## Calculated volume per atom, density and shear modulus of crystals that contain titanium

Below you will find 9 crystals that contain titanium. Their volume per atom, density and shear modulus were computed with PET-MAD-S 1.6 in UPET.

| crystal | structure | volume per atom (Å³) | density (g/cm³) | shear modulus (GPa) |
|---|---|---|---|---|
| TiTa2Si6 | C222 | 14.10 | 7.57 | 134 |
| Ti3SiGe2 | P6_3/mmc | 17.11 | 5.13 | 47 |
| TiNb2Si6 | C222 | 14.28 | 5.20 | 137 |
| TiTaVMoSi8 | Pmm2 | 13.77 | 6.03 | 72 |
| TiMo3CN3 | P3m1 | 10.07 | 8.04 | 157 |
| TiRu2WO8 | P2/m | 10.72 | 7.25 | 94 |
| HfTiN2 | P-6m2 | 10.52 | 10.04 | 189 |
| Hf3TiMo2N6 | P-62m | 10.52 | 11.30 | 184 |
| TiV2Si6 | C222 | 12.83 | 4.58 | 145 |

HfTiN2 comes out on top in shear modulus, at 189 GPa, while Ti3SiGe2 sits at the bottom with 47 GPa. Crystals with a larger volume per atom tend to have a lower shear modulus, though not in every case. Not every pair follows this. For TiNb2Si6 the volume per atom is 14.28 Å³ and the shear modulus is 137 GPa. For TiTaVMoSi8 they are 13.77 Å³ and 72 GPa. So the larger volume per atom here comes with the higher shear modulus. In the series TiV2Si6 145 GPa, TiNb2Si6 137 GPa, TiTa2Si6 134 GPa, only one element changes, moving down a group, and the shear modulus decreases every time. The volume per atom of TiRu2WO8 (10.72 Å³) is very close to that of HfTiN2 (10.52 Å³). Their shear modulus, 94 GPa and 189 GPa, is clearly different.